## Calculated densities of states near the Fermi level of crystals of space group P4mm

For this report, the densities of states near the Fermi level of 11 crystals of space group P4mm were calculated with r2SCAN+rVV10 using VASP, and the results are collected in the following table. The crystal structures used here had already been relaxed with rev-vdW-DF2 before these calculations were carried out. The mean atomic mass is included for comparison, and it is obtained from the chemical formula rather than from the calculations.

| crystal | DOS within 0.2 eV of the Fermi level (states/eV per atom) | mean atomic mass (u) |
|---|---|---|
| MgCdSe2 | 0.099 | 74 |
| CdPbSe2 | 0.118 | 119 |
| MgCuO2 | 0.175 | 30 |
| CuSn3O4 | 0.196 | 60 |
| ZnCuSn2O4 | 0.267 | 54 |
| CdCu2PbO4 | 0.274 | 64 |
| CdCu2PbSe4 | 0.410 | 95 |
| CdCu2PbS4 | 0.417 | 72 |
| RuBiO3 | 0.460 | 72 |
| Fe2PCl | 0.524 | 45 |
| W4PCl | 0.660 | 134 |

The two ends of the range of density of states near the Fermi level are W4PCl, with the highest density of states near the Fermi level of 0.660 states/eV per atom, and MgCdSe2, with the lowest density of states near the Fermi level of 0.099 states/eV per atom. In this table, the density of states near the Fermi level and the mean atomic mass do not seem to be related in any clear way.

Taking only the 3 crystals that contain selenium, the mean density of states near the Fermi level is 0.209 states/eV per atom, while for the remaining crystals it is 0.372 states/eV per atom. The series CdCu2PbO4 0.274 states/eV per atom, CdCu2PbS4 0.417 states/eV per atom, CdCu2PbSe4 0.410 states/eV per atom shows no steady trend in density of states near the Fermi level as one element is replaced by the next one down its group.